Table of bulk modulus, shear modulus and lattice parameter a for crystals with the half-Heusler structure

Recorded below are the bulk modulus, shear modulus and lattice parameter a of 13 crystals with the half-Heusler structure. Every value was calculated with PET-OMat-S using UPET.

| crystal | bulk modulus (GPa) | shear modulus (GPa) | a (Å) |
|---|---|---|---|
| BaSrSn | 22 | 11.3 | 8.249 |
| CeCuBi | 63 | 25.9 | 6.777 |
| MgCuSb | 67 | 36.0 | 6.233 |
| AlGaCu | 85 | 31.5 | 5.782 |
| MnPtAs | 113 | 27.7 | 6.010 |
| NbFeSb | 145 | 88.3 | 5.961 |
| CoNiSi | 161 | 19.5 | 5.359 |
| CoPdSi | 168 | 56.7 | 5.505 |
| PdPtSi | 173 | 35.2 | 5.731 |
| NbNiSi | 181 | 57.7 | 5.674 |
| TiCoP | 183 | 100.5 | 5.446 |
| CoPtSi | 193 | 65.2 | 5.512 |
| TaNiSi | 197 | 65.1 | 5.657 |

No crystal in the table exceeds TaNiSi in bulk modulus (197 GPa), and none falls below BaSrSn (22 GPa). The bulk modulus and the lattice parameter a broadly run against each other: crystals whose bulk modulus is higher mostly have a smaller lattice parameter a. An exception is TaNiSi: its bulk modulus is higher than that of CoNiSi (197 GPa against 161 GPa), yet its lattice parameter a is larger (5.657 Å against 5.359 Å). Down the group the bulk modulus rises at each step: CoNiSi 161 GPa, CoPdSi 168 GPa, CoPtSi 193 GPa.